### Calculated volume per atom and formation energy of crystals of three elements

Listed are 15 crystals of three elements with their volume per atom and formation energy, as calculated by MACE-MPA-0+D3(BJ) in MACE. The column of mean atomic mass is derived from the chemical formula alone.

```
crystal	structure	mean atomic mass (u)	volume per atom (Å³)	formation energy (eV/atom)
Ga3SbAs2	Pm	80	24.667	-0.23
Sn4Se5S3	Cm	80	24.308	-0.46
SbAsI6	R3	120	37.596	-0.64
CsBrO3	R3m	52	20.945	-0.96
CdPbO2	P4mm	88	17.867	-1.06
Al2CO	P-6m2	20	10.774	-1.33
NaLaTe2	R-3m	104	33.016	-1.40
YScN2	P-4m2	40	16.119	-1.64
SiC2O6	C2	16	8.843	-1.66
Na5Br2Cl3	C2/m	38	23.425	-1.95
YSc2N3	P-3m1	37	12.315	-2.00
ScGa3O6	R32	35	10.300	-2.47
AlHO2	Pnnm	15	6.993	-2.51
LiNbO3	R-3c	30	10.910	-2.64
HfGeO4	P2_1/c	53	10.940	-2.76
```

Values of the formation energy range from −2.76 eV/atom for HfGeO4 to −0.23 eV/atom for Ga3SbAs2. A higher formation energy mostly goes with a larger volume per atom. One departure from this is found for Al2CO compared with Na5Br2Cl3. The formation energy is higher for Al2CO (−1.33 eV/atom against −1.95 eV/atom), but the volume per atom is smaller (10.774 Å³ against 23.425 Å³).